For 16 crystals of two elements, the Young's modulus, elastic constant C11 and elastic constant C13 were calculated with SevenNet-l3i5+D3(BJ) in SevenNet. The results are given in the following table.

| crystal | structure | Young's modulus (GPa) | C11 (GPa) | C13 (GPa) |
|---|---|---|---|---|
| SiC | P6_3mc | 315 | 399.2 | 97 |
| CdS | P6_3mc | 35 | 75.8 | 45 |
| Bi8Se9 | R-3m | 40 | 64.6 | 29 |
| Bi2S3 | R-3m | 49 | 77.1 | 24 |
| SiC | wurtzite | 311 | 401.4 | 104 |
| CdS | wurtzite | 35 | 75.4 | 45 |
| WS2 | P6_3/mmc | 73 | 205.0 | 11 |
| KN3 | P4/mmm | 19 | 44.7 | 14 |
| HO | P4_12_12 | 30 | 76.7 | 10 |
| ZrS2 | CdI2 type | 64 | 124.0 | 15 |
| RbN3 | P4/mmm | 19 | 32.9 | 12 |
| HS | P4_12_12 | 19 | 26.4 | 10 |
| Mg3Bi2 | P-3m1 | 28 | 54.9 | 37 |
| HfSe2 | CdI2 type | 56 | 100.3 | 16 |
| GaAs | wurtzite | 71 | 101.5 | 37 |
| ZnO | P4_2/mnm | 79 | 134.8 | 115 |

As a rule, though not without exceptions, the crystals with the higher Young's modulus are also those with the higher elastic constant C11. One exception is Bi8Se9, compared with HO. Although the Young's modulus of Bi8Se9 is higher (40 GPa against 30 GPa), its elastic constant C11 (64.6 GPa) is lower than that of HO (76.7 GPa). The highest elastic constant C11 in the table belongs to SiC (wurtzite) (401.4 GPa). The lowest belongs to HS (26.4 GPa).